Films that contain tin: electron affinity and ionisation energy

Values of electron affinity and ionisation energy are given for 14 films that contain tin. All were calculated with PBEsol in the unnamed code.

| crystal | crystal structure | film | electron affinity (eV) | ionisation energy (eV) |
|---|---|---|---|---|
| Ge2SnC3(010) | Imm2 | 5.0 Å, H-capped | 1.92 | 4.414 |
| GeSn4Te2S3(010) | R3m | 8.3 Å | 3.83 | 4.624 |
| Si3Sn(100) | C2/m | 13.2 Å, H-capped | 3.85 | 4.637 |
| GeSnSb2Te5(010) | Cm | 12.2 Å | 4.04 | 4.525 |
| Si3Ge2SnC2(11-20) | P3m1 | 3.6 Å | 4.06 | 4.995 |
| Ge3Sn3Te3SeS2(010) | Cm | 12.4 Å | 4.06 | 4.723 |
| GeSnTeSe(11-20) | R3m | 8.4 Å | 4.10 | 4.680 |
| Ge3SnTe2Se2(010) | Cm | 10.3 Å | 4.15 | 4.646 |
| ZnSnAsP(010) | Cc | 8.1 Å | 4.49 | 5.021 |
| BeSnAs2(110) | I-42d | 15.8 Å | 4.60 | 4.882 |
| SnSeS(110) | Imma | 5.3 Å | 4.71 | 5.681 |
| Zn2GeSnAs4(100) | I-4 | 5.7 Å | 4.81 | 4.969 |
| BeAg2SnSe4(100) | I-4 | 5.9 Å | 5.21 | 5.337 |
| HfSnO4(100) | Cmmm | 13.6 Å | 6.03 | 7.527 |

Of all entries, HfSnO4(100) has the highest ionisation energy, 7.527 eV, and Ge2SnC3(010) the lowest ionisation energy, 4.414 eV. Crystals with a higher ionisation energy tend to have a larger electron affinity. The tendency does not hold in every case. Compare Si3Ge2SnC2(11-20) and Ge3SnTe2Se2(010): the former has the higher ionisation energy (4.995 eV against 4.646 eV), but its electron affinity is smaller (4.06 eV against 4.15 eV).